The maximum zone-centre phonon frequency without LO shift, mean nearest-neighbour distance and density of 15 crystals of space group P-4m2 were computed at the PET-OMat-S level with UPET. The table below collects the results. The mean atomic mass was not a result of the calculations. It followed directly from the formula.

```
crystal      max. phonon at Γ, no LO shift (cm⁻¹)  mean nearest-neighbour distance (Å)  density (g/cm³)  mean atomic mass (u)
Al2CO                                         786                               1.9416             3.01                  20.5
NbVO4                                         652                               2.0118             5.50                  34.6
KLiSnN2                                       524                               2.2702             3.63                  38.6
Mn3Al2Co3                                     362                               2.5451             6.73                  49.4
Al2Ni3Cu3                                     319                               2.5060             7.44                  52.6
YTaO4                                         650                               2.1058             7.92                  55.6
ZnSnP2                                        321                               2.4346             4.40                  61.5
HfMoS4                                        370                               2.4970             5.86                  67.1
Al2Co2CuIr                                    394                               2.4343             7.60                  71.3
GaInAsP                                       328                               2.5033             4.81                  72.6
Ca3Hf3Al2C2                                   581                               2.4947             5.92                  73.4
Nb4Ir3P8                                      370                               2.4846             8.48                  79.7
GaInAs2                                       229                               2.5569             5.20                  83.6
NiPd2PtSi2                                    358                               2.4331             9.67                  87.1
MnAl2RePb2                                    302                               2.6909             9.88                 118.3
```

As a tendency, the maximum zone-centre phonon frequency without LO shift was lower for crystals with a larger mean nearest-neighbour distance. Ca3Hf3Al2C2 and NiPd2PtSi2 did not follow this tendency. Ca3Hf3Al2C2 had the larger mean nearest-neighbour distance of the two (2.4947 Å against 2.4331 Å), but its maximum zone-centre phonon frequency without LO shift of 581 cm⁻¹ was higher than the 358 cm⁻¹ of NiPd2PtSi2. A similar mean nearest-neighbour distance did not mean a similar maximum zone-centre phonon frequency without LO shift: GaInAsP and Ca3Hf3Al2C2 had 2.5033 Å and 2.4947 Å, yet 328 cm⁻¹ and 581 cm⁻¹. The mean maximum zone-centre phonon frequency without LO shift was 696 cm⁻¹ for the 3 crystals that contain oxygen, and 372 cm⁻¹ for the rest. The calculated maximum zone-centre phonon frequency without LO shift was highest for Al2CO (786 cm⁻¹) and lowest for GaInAs2 (229 cm⁻¹).